### Calculated band gaps of crystals of space group Pmn2_1 that contain antimony

The table lists the band gaps of 6 crystals of space group Pmn2_1 that contain antimony, calculated with LDA in GPAW. The structures were not relaxed with the method used here but with PBEsol. The mean atomic mass is given by the composition and needs no calculation.

| crystal | mean atomic mass (u) | band gap (eV) |
|---|---|---|
| AgSbF4 | 51 | 2.183 |
| Li3SbO4 | 26 | 2.696 |
| GaPd2Sb | 101 | 0.000 |
| GaPt2Sb | 145 | 0.000 |
| GaNi2Sb | 77 | 0.000 |
| LiSbBr2F2 | 54 | 2.737 |

Most crystals with a higher mean atomic mass show a smaller band gap. An exception appears when LiSbBr2F2 is compared with AgSbF4. With a mean atomic mass of 54 u against 51 u, LiSbBr2F2 has the higher mean atomic mass, while its band gap (2.737 eV) is larger than that of AgSbF4 (2.183 eV). Crystals that contain gallium, 3 in number, have a mean band gap of 0.000 eV, while the rest average 2.539 eV.